### Overview of Fermi velocities for crystals of three elements

I've put the Fermi velocities of 8 crystals of three elements into the table below. The figures come from vdW-DF-cx calculations run in SIESTA. For the geometries, I used structures that had been relaxed with PBE beforehand. I worked out the mean atomic mass from each formula, so it isn't a product of the calculations.

```
crystal,mean Fermi velocity (×10⁵ m/s),mean atomic mass (u)
TaSiGe (I4mm),7.8,93.9
HfVN2 (P-6m2),3.2,64.4
HfTiN2 (P-6m2),5.0,63.6
VSiGe (I4mm),5.0,50.6
AlFeCo2 (Heusler),6.0,50.2
NbVN2 (P3m1),2.7,43.0
TiMoN2 (P-3m1),3.6,43.0
FeCoB2 (Amm2),2.0,34.1
```

On the whole, crystals with a higher mean atomic mass also have a higher Fermi velocity, though not without exceptions. There are exceptions, such as HfVN2 compared with AlFeCo2. The mean atomic mass is higher for HfVN2, at 64.4 u rather than 50.2 u, and yet the Fermi velocity is lower, at 3.2 ×10⁵ m/s rather than 6.0 ×10⁵ m/s. The Fermi velocity is highest for TaSiGe, at 7.8 ×10⁵ m/s, and lowest for FeCoB2, at 2.0 ×10⁵ m/s.